The table lists the work function and mean nearest-neighbour distance of 7 films that contain indium, calculated with PBEsol in GPAW.

| crystal | crystal structure | film | work function (eV) | mean nearest-neighbour distance (Å) |
|---|---|---|---|---|
| InMo3Se3(0001) | P6_3/m | 11.2 Å | 4.53 | 2.644 |
| InAs(110) | rock salt | 16.0 Å | 4.64 | 2.767 |
| In3Ag2(0001) | – | 12 Å, In at the surface | 4.16 | 2.863 |
| Sc2In(10-10) | P6_3/mmc | 4.3 Å | 3.59 | 2.915 |
| YIn3(111) | Cu3Au type | 10.5 Å | 4.06 | 3.162 |
| SrIn3(0001) | P6_3/mmc | 10.0 Å | 3.19 | 3.190 |
| In2TlPb3(010) | – | 10 Å, Tl at the surface | 3.79 | 3.308 |

Work function: maximum 4.64 eV (InAs(110)), minimum 3.19 eV (SrIn3(0001)). In most cases, the crystal with the larger work function has the smaller mean nearest-neighbour distance. Counterexample: InAs(110) and InMo3Se3(0001). Work function: 4.64 eV and 4.53 eV. Mean nearest-neighbour distance: 2.767 Å and 2.644 Å. So InAs(110) has the larger work function and yet the larger mean nearest-neighbour distance.